I ran r2SCAN+D3(BJ) calculations in the unnamed plane-wave code for 8 crystals of space group I4/mmm, and the table collects the resulting minimum optical phonon frequency, maximum zone-centre phonon frequency without LO shift, formation energy and band gap.

```
crystal,min. optical phonon at Γ (cm⁻¹),"max. phonon at Γ, no LO shift (cm⁻¹)",formation energy (eV/atom),band gap (eV)
Au5HI4,-652.4,146.52,0.0045,0.295
Au5HBr4,-489.4,170.21,-0.0152,0.150
Au5HCl4,-476.1,225.81,-0.0337,0.221
SrCa2F6,106.8,416.71,-4.2694,7.771
YSc2GaN4,-168.4,542.20,-1.5880,0.886
YSc2InN4,137.8,553.32,-1.5665,1.013
YSc2AlN4,-246.4,562.15,-1.8353,0.747
Sc3In2N5,113.5,646.69,-1.3433,0.675
```

As a rule of thumb, the formation energy and the band gap pull in opposite directions here: where the formation energy is higher, the band gap tends to be smaller. The rule does not hold for YSc2InN4 compared with YSc2AlN4. Its formation energy is higher (−1.5665 eV/atom versus −1.8353 eV/atom), but its band gap is larger (1.013 eV versus 0.747 eV).

I list imaginary frequencies as negative numbers in the table. Wherever one appears, the structure is not stable as it stands.